The table lists band gap and mean nearest-neighbour distance for 18 crystals that contain titanium, calculated with N12 in VASP. The mean atomic mass is given by the formula rather than calculated.

<table>
<tr><th>crystal</th><th>structure</th><th>band gap (eV)</th><th>mean atomic mass (u)</th><th>mean nearest-neighbour distance (Å)</th></tr>
<tr><td>Ti5Al4Cu</td><td>P4/mmm</td><td>0.000</td><td>41</td><td>2.7640</td></tr>
<tr><td>TiNbPd14</td><td>Cmmm</td><td>0.000</td><td>102</td><td>2.7270</td></tr>
<tr><td>TiPd7</td><td>I4/mmm</td><td>0.000</td><td>99</td><td>2.7181</td></tr>
<tr><td>TiCdCu2Te4</td><td>I-42m</td><td>0.338</td><td>100</td><td>2.6139</td></tr>
<tr><td>TiSi</td><td>Pnma</td><td>0.000</td><td>38</td><td>2.4523</td></tr>
<tr><td>BaTiO3</td><td>cubic perovskite</td><td>1.750</td><td>47</td><td>2.1467</td></tr>
<tr><td>TiMo3N4</td><td>P-3m1</td><td>0.000</td><td>49</td><td>2.1337</td></tr>
<tr><td>Ti6C5</td><td>C2/m</td><td>0.000</td><td>32</td><td>2.0602</td></tr>
<tr><td>BaTiO3</td><td>R3m</td><td>2.444</td><td>47</td><td>2.0369</td></tr>
<tr><td>BaSrTi2O6</td><td>R3m</td><td>2.240</td><td>42</td><td>2.0348</td></tr>
<tr><td>Ti2NbSiC4</td><td>P3m1</td><td>0.000</td><td>33</td><td>1.9645</td></tr>
<tr><td>TiZn2PbO6</td><td>R3</td><td>1.902</td><td>48</td><td>1.9564</td></tr>
<tr><td>ZrTiZn2O6</td><td>R3</td><td>3.159</td><td>37</td><td>1.9473</td></tr>
<tr><td>HfTiZn2O6</td><td>R3</td><td>3.096</td><td>45</td><td>1.9456</td></tr>
<tr><td>TiZn2SnO6</td><td>R3</td><td>2.741</td><td>39</td><td>1.9454</td></tr>
<tr><td>TiZn2GeO6</td><td>R3</td><td>2.662</td><td>35</td><td>1.8865</td></tr>
<tr><td>MgTiO3</td><td>R3c</td><td>3.398</td><td>24</td><td>1.8724</td></tr>
<tr><td>Zr2TiGeO8</td><td>I-4</td><td>3.160</td><td>36</td><td>1.8548</td></tr>
</table>

In this table, a larger band gap usually comes with a smaller mean nearest-neighbour distance. An exception: BaTiO3 (cubic perovskite) has a larger band gap than Ti2NbSiC4 (1.750 eV against 0.000 eV), yet its mean nearest-neighbour distance is larger (2.1467 Å against 1.9645 Å). In the series TiZn2GeO6 1.8865 Å, TiZn2SnO6 1.9454 Å, TiZn2PbO6 1.9564 Å, where one element moves down its group, the mean nearest-neighbour distance rises at each step.